**The band gap and surface energy of films with (110) faces that contain cadmium as calculated**

This table holds calculated band gap and surface energy for 6 films with (110) faces that contain cadmium. I ran the calculations in FLEUR at the PBE level.

| crystal | crystal structure | film | band gap (eV) | surface energy (J/m²) |
|---|---|---|---|---|
| Li2MgCd(110) | Heusler | 11.8 Å | 0.000 | 0.6 |
| LiCdAg2(110) | Heusler | 9.4 Å | 0.000 | 0.7 |
| CdO(110) | zinc blende | 10.9 Å | 0.491 | 0.7 |
| CdSe(110) | zinc blende | 13.2 Å | 1.109 | 0.3 |
| CdTe(110) | zinc blende | 11.7 Å | 1.238 | 0.2 |
| CdS(110) | zinc blende | 10.5 Å | 1.545 | 0.4 |

Where the band gap is larger, the surface energy tends to be lower. I note CdO(110) and Li2MgCd(110) as one departure from the rule. The band gap of CdO(110) (0.491 eV) is larger than that of Li2MgCd(110) (0.000 eV), and still its surface energy, 0.7 J/m², is higher than 0.6 J/m².